This table presents the density of states near the Fermi level, distance to the site's neighbours and change in volume per atom of 19 point defects in crystals that contain tungsten. The values were computed with PBEsol using Quantum ESPRESSO.

<table>
<tr><th>crystal</th><th>crystal structure</th><th>defect</th><th>DOS within 0.4 eV of the Fermi level (states/eV per atom)</th><th>mean distance to neighbours (Å)</th><th>change in volume (%)</th></tr>
<tr><td>Ti3Ir2W3</td><td>Pmm2</td><td>8.33% Ta</td><td>0.7</td><td>2.8977</td><td>0.43</td></tr>
<tr><td>PdIr2W</td><td>P-6m2</td><td>Pt-doped, +0.75% biaxial strain in the (0001) plane, cell of 36 atoms</td><td>0.8</td><td>2.7860</td><td>0.04</td></tr>
<tr><td>Ta2W3Mo2</td><td>Fmm2</td><td>16.7% Nb</td><td>0.6</td><td>2.7504</td><td>0.69</td></tr>
<tr><td>WMo3</td><td>P4/mmm</td><td>25% Nb, +1.5% biaxial strain in the (001) plane</td><td>0.6</td><td>2.7492</td><td>0.38</td></tr>
<tr><td>W2Mo</td><td>I4/mmm</td><td>Ta-doped, cell of 27 atoms</td><td>0.5</td><td>2.7426</td><td>0.33</td></tr>
<tr><td>TiW2</td><td>CdI2 type</td><td>Nb-doped, cell of 27 atoms</td><td>0.9</td><td>2.7361</td><td>0.36</td></tr>
<tr><td>WMo7</td><td>Im-3m</td><td>Ta-doped, cell of 32 atoms</td><td>0.6</td><td>2.7336</td><td>0.34</td></tr>
<tr><td>WSi2</td><td>I4/mmm</td><td>25% Ni, −3.6% biaxial strain in the (001) plane</td><td>0.8</td><td>2.6003</td><td>2.81</td></tr>
<tr><td>Hf3Al2WC2</td><td>P3m1</td><td>12.5% Si</td><td>0.3</td><td>2.4112</td><td>3.47</td></tr>
<tr><td>TaW2N3</td><td>P-6m2</td><td>16.7% O</td><td>0.4</td><td>2.4110</td><td>10.95</td></tr>
<tr><td>WC</td><td>WC type</td><td>Cl-doped, cell of 36 atoms</td><td>0.1</td><td>2.3029</td><td>1.96</td></tr>
<tr><td>W2C</td><td>P-31m</td><td>S-doped, cell of 27 atoms</td><td>0.6</td><td>2.2887</td><td>2.93</td></tr>
<tr><td>Ta3VW2N6</td><td>Pmm2</td><td>8.33% O</td><td>0.4</td><td>2.2288</td><td>0.38</td></tr>
<tr><td>W4Mo3N7</td><td>P-6m2</td><td>16.7% Nb</td><td>0.5</td><td>2.2112</td><td>0.50</td></tr>
<tr><td>Nb3W3C5</td><td>Cm</td><td>16.7% Sc</td><td>0.4</td><td>2.2062</td><td>0.20</td></tr>
<tr><td>Ti2TaWN4</td><td>P3m1</td><td>B-doped, cell of 32 atoms</td><td>0.4</td><td>2.1901</td><td>1.02</td></tr>
<tr><td>TaW2MoN4</td><td>Amm2</td><td>12.5% C</td><td>0.4</td><td>2.1893</td><td>0.26</td></tr>
<tr><td>WN</td><td>WC type</td><td>25% Mo</td><td>0.5</td><td>2.1888</td><td>−0.41</td></tr>
<tr><td>TiWN</td><td>P3m1</td><td>Mn-doped, cell of 27 atoms</td><td>0.5</td><td>2.0316</td><td>−0.98</td></tr>
</table>

At the upper end of the range of changes in volume per atom stands TaW2N3 with 16.7% O with 10.95 %, and at the lower end Mn-doped TiWN with −0.98 %. Knowing the change in volume per atom of a crystal in the table gives little indication of its distance to the site's neighbours.